**Static permittivity, birefringence, refractive index and lattice parameter a for a set of crystals of space group P31m that contain nitrogen**

The table covers 8 crystals of space group P31m that contain nitrogen. Each row gives static permittivity, birefringence, refractive index and lattice parameter a as calculated with PBEsol, using the unnamed code.

```json
[
  {"crystal": "Zr2TiZn3N6", "static relative permittivity": 52.8, "birefringence, extraordinary less ordinary index": -0.377, "long-wavelength refractive index": 3.115, "a (Å)": 5.541},
  {"crystal": "Al2Ga3InN6", "static relative permittivity": 10.4, "birefringence, extraordinary less ordinary index": 0.029, "long-wavelength refractive index": 2.393, "a (Å)": 5.569},
  {"crystal": "B6PN5", "static relative permittivity": 7.7, "birefringence, extraordinary less ordinary index": 0.044, "long-wavelength refractive index": 2.383, "a (Å)": 4.614},
  {"crystal": "Al5GaN6", "static relative permittivity": 9.0, "birefringence, extraordinary less ordinary index": 0.048, "long-wavelength refractive index": 2.183, "a (Å)": 5.410},
  {"crystal": "Al5InN6", "static relative permittivity": 9.4, "birefringence, extraordinary less ordinary index": 0.053, "long-wavelength refractive index": 2.244, "a (Å)": 5.505},
  {"crystal": "B6AsN5", "static relative permittivity": 8.1, "birefringence, extraordinary less ordinary index": 0.056, "long-wavelength refractive index": 2.424, "a (Å)": 4.664},
  {"crystal": "Al6PN5", "static relative permittivity": 10.9, "birefringence, extraordinary less ordinary index": 0.086, "long-wavelength refractive index": 2.370, "a (Å)": 5.605},
  {"crystal": "Al6AsN5", "static relative permittivity": 11.5, "birefringence, extraordinary less ordinary index": 0.091, "long-wavelength refractive index": 2.425, "a (Å)": 5.639}
]
```

The lattice parameter a and the static permittivity mostly go together. A larger lattice parameter a usually comes with a higher static permittivity. Against this tendency, Al6PN5 has a larger lattice parameter a than Zr2TiZn3N6 (5.605 Å against 5.541 Å) and yet a lower static permittivity (10.9 against 52.8). Al6AsN5 has the largest lattice parameter a in the table, 5.639 Å, and B6PN5 the smallest, 4.614 Å.